## Computed Young's modulus, volume per atom and elastic constant C13 across a set of crystals of space group P-6m2

For each of 9 crystals of space group P-6m2, the following table gives the Young's modulus, volume per atom and elastic constant C13 as calculated with EAM in LAMMPS.

| crystal | Young's modulus (GPa) | volume per atom (Å³) | C13 (GPa) |
|---|---|---|---|
| Al7Ag | 70.51 | 16.958 | 57.24 |
| FeNi2 | 144.85 | 11.193 | 64.67 |
| CoCuAg2 | 105.94 | 14.578 | 89.35 |
| Co5Cu3 | 153.96 | 11.437 | 89.55 |
| Co2CuAg | 120.48 | 13.020 | 96.30 |
| FeCo2Pd | 135.97 | 12.302 | 103.87 |
| Co2AgPd | 137.33 | 13.736 | 108.93 |
| TiCo4W | 177.40 | 12.934 | 134.83 |
| Co6NiPt | 177.43 | 11.351 | 136.78 |

With 177.43 GPa, Co6NiPt shows the highest Young's modulus in the table, while the lowest Young's modulus, 70.51 GPa, belongs to Al7Ag. There is a general tendency for the Young's modulus to be lower where the volume per atom is larger. This does not hold for TiCo4W compared with FeNi2. With a larger volume per atom, 12.934 Å³ versus 11.193 Å³, TiCo4W nonetheless has a higher Young's modulus, 177.40 GPa versus 144.85 GPa.